**Point defects in crystals that contain silicon: maximum atomic spin moment and maximum gap near the Fermi level**

This table gives calculated values of the maximum atomic spin moment and maximum gap near the Fermi level for 7 point defects in crystals that contain silicon. All calculations were carried out with LDA in VASP 6.6.1. Each crystal structure was first relaxed with HSE06, and the calculations were then performed on the relaxed structures.

\begin{tabular}{lrrrr}
\hline
crystal & crystal structure & defect & max. spin moment of an atom (μB) & max. gap near the Fermi level (eV) \\
\hline
BeSiN2 & Pna2\_1 & S-doped, cell of 64 atoms & 0.136 & 3.6 \\
Si3N4 & P31c & Ag-doped, cell of 56 atoms & 0.225 & 3.2 \\
MgSiO3 & C2/c & Bi-doped, cell of 40 atoms & 0.199 & 3.2 \\
SiO2 & C2/c & 8.33\% Br & 0.262 & 2.8 \\
Si2N2O & Cmc2\_1 & far pair of Nb dopants, cell of 40 atoms & 0.751 & 2.6 \\
ZrSiO4 & I4\_1/amd & Bi-doped, cell of 48 atoms & 0.162 & 2.5 \\
Bi2SiO5 & Cmc2\_1 & Sb-doped, cell of 32 atoms & 0.170 & 1.8 \\
\hline
\end{tabular}

No clear trend links the maximum atomic spin moment to the maximum gap near the Fermi level in these results. The largest maximum gap near the Fermi level here is that of S-doped BeSiN2, 3.6 eV, and the smallest is found for Sb-doped Bi2SiO5, 1.8 eV.